Table of density and volume per atom: crystals that contain arsenic

For 12 crystals that contain arsenic, the density and volume per atom below were computed with PBE using Quantum ESPRESSO. The column of mean atomic mass is taken from the formula alone. Calculations of this kind leave open whether all these crystals can be made. Some are known only on paper.

\begin{tabular}{lrrr}
\hline
crystal & density (g/cm³) & volume per atom (Å³) & mean atomic mass (u) \\
\hline
Ga2InSb2As (I-4m2) & 5.3 & 29.797 & 95.45 \\
Ga3Sb2As (Imm2) & 5.2 & 27.854 & 87.94 \\
Al4Ga4As3PN4 (R3m) & 4.3 & 16.817 & 43.66 \\
AlSbAsP (P3m1) & 3.7 & 28.587 & 63.66 \\
La2AsN (P3m1) & 5.1 & 29.576 & 91.69 \\
B3As2N (P3m1) & 4.8 & 11.389 & 32.71 \\
GaIn3As2N2 (Cmm2) & 5.9 & 20.669 & 74.01 \\
GaIn2As3 (Cc) & 5.3 & 27.583 & 87.35 \\
Ga4AsN3 (P3m1) & 5.7 & 14.301 & 49.48 \\
In4Sb2AsP (P-42m) & 5.2 & 32.147 & 101.09 \\
Li2Cu4BiAsO8 (P4mm) & 5.6 & 12.556 & 42.50 \\
In3Sb2As (I-4m2) & 5.4 & 34.049 & 110.48 \\
\hline
\end{tabular}

Crystals with a higher mean atomic mass mostly have a larger volume per atom as well. The trend fails for GaIn2As3 against AlSbAsP. With the higher mean atomic mass (87.35 u against 63.66 u), GaIn2As3 has the smaller volume per atom (27.583 Å³ against 28.587 Å³).